Table of density and volume per atom for crystals of space group Pm

Using tblite 0.8.0 with GFN1-xTB, we calculated the density and volume per atom for 11 crystals of space group Pm. The table shows what came out. The column with the mean atomic mass needs no calculation, since the formula fixes it.

```
crystal        density (g/cm³)  mean atomic mass (u)  volume per atom (Å³)
Si4SnC3                    4.1                    33                  13.7
W3MoSe3S5                  8.1                    87                  17.8
TaWMo2Se3S5                7.4                    79                  17.8
AlGa7As8                   4.9                    70                  23.7
Al2Ga4SbAs5                4.8                    69                  24.0
Si3Ge11Sn2                 4.7                    70                  24.8
AlB3N4                     3.0                    14                   8.0
GeSn                       5.6                    96                  28.3
Al2Ga2SbP3                 3.7                    51                  22.9
SiGeSn2                    5.0                    85                  27.8
B12Bi2SbAs3P6              5.5                    45                  13.7
```

The volume per atom and the mean atomic mass mostly rise together here. Al2Ga4SbAs5 and W3MoSe3S5 go against this. Although Al2Ga4SbAs5 has the larger volume per atom of the two, 24.0 Å³ against 17.8 Å³, its mean atomic mass is lower, 69 u against 87 u. Averaged over the 3 crystals that contain germanium, the volume per atom is 27.0 Å³. For the rest it is 17.7 Å³.